The following table gathers calculated volume per atom and density for 10 crystals of space group Cmmm. The calculations were performed in VASP at the vdW-DF-cx level. It should be borne in mind that the mean atomic mass follows from the formula rather than from the calculations.

| crystal | volume per atom (Å³) | density (g/cm³) | mean atomic mass (u) |
|---|---|---|---|
| HfTiSe4 | 23.84 | 6.3 | 90.4 |
| AlWSe4 | 22.07 | 6.6 | 87.8 |
| MnW | 13.42 | 14.8 | 119.4 |
| Al2NiRu | 12.57 | 7.1 | 53.4 |
| CoRu | 12.40 | 10.7 | 80.0 |
| Sc4AlInN6 | 11.10 | 5.1 | 33.8 |
| HfGeO4 | 10.98 | 7.9 | 52.5 |
| FeCo | 10.94 | 8.7 | 57.4 |
| MnCo | 10.76 | 8.8 | 56.9 |
| AlWO4 | 10.00 | 7.6 | 45.8 |

The volume per atom is largest for HfTiSe4, with 23.84 Å³, and smallest for AlWO4, with 10.00 Å³. A larger volume per atom tends to accompany a higher mean atomic mass in this table. Compare Sc4AlInN6 with MnCo. With 11.10 Å³ against 10.76 Å³, Sc4AlInN6 has a larger volume per atom, yet its mean atomic mass of 33.8 u is lower than the 56.9 u of MnCo.